# Lattice parameter a and density across a set of crystals with the half-Heusler structure

In VASP, with r2SCAN, the lattice parameter a and density were calculated for 15 crystals with the half-Heusler structure, and the table reports the results. Mean atomic masses in the table follow directly from the formulas and are not results of the calculations.

| crystal | a (Å) | mean atomic mass (u) | density (g/cm³) |
|---|---|---|---|
| GaCuC | 5.0995 | 48 | 7.3 |
| SnNF | 5.2005 | 51 | 7.2 |
| VCoSi | 5.3825 | 46 | 5.9 |
| ZnAgN | 5.4355 | 62 | 7.7 |
| AlCuPt | 5.7086 | 95 | 10.2 |
| KCuO | 5.7762 | 40 | 4.1 |
| AgHgO | 5.8446 | 108 | 10.8 |
| TiPtSi | 5.8701 | 90 | 8.9 |
| HfWSi | 6.1528 | 130 | 11.1 |
| AuSiAs | 6.1943 | 100 | 8.4 |
| LiInSi | 6.2296 | 50 | 4.1 |
| TiInAu | 6.2944 | 120 | 9.6 |
| PtSiPb | 6.3316 | 143 | 11.3 |
| YPtAs | 6.3876 | 120 | 9.1 |
| InPtSn | 6.4290 | 143 | 10.7 |

The lattice parameter a ranges from 5.0995 Å for GaCuC to 6.4290 Å for InPtSn. Taken over the whole table, a larger lattice parameter a is mostly found together with a higher mean atomic mass. Compare SnNF and KCuO. Although the mean atomic mass of SnNF is higher (51 u against 40 u), its lattice parameter a (5.2005 Å) is smaller than the 5.7762 Å of KCuO. On average, the lattice parameter a is 6.3177 Å for the 3 crystals that contain indium and 5.7820 Å for the rest.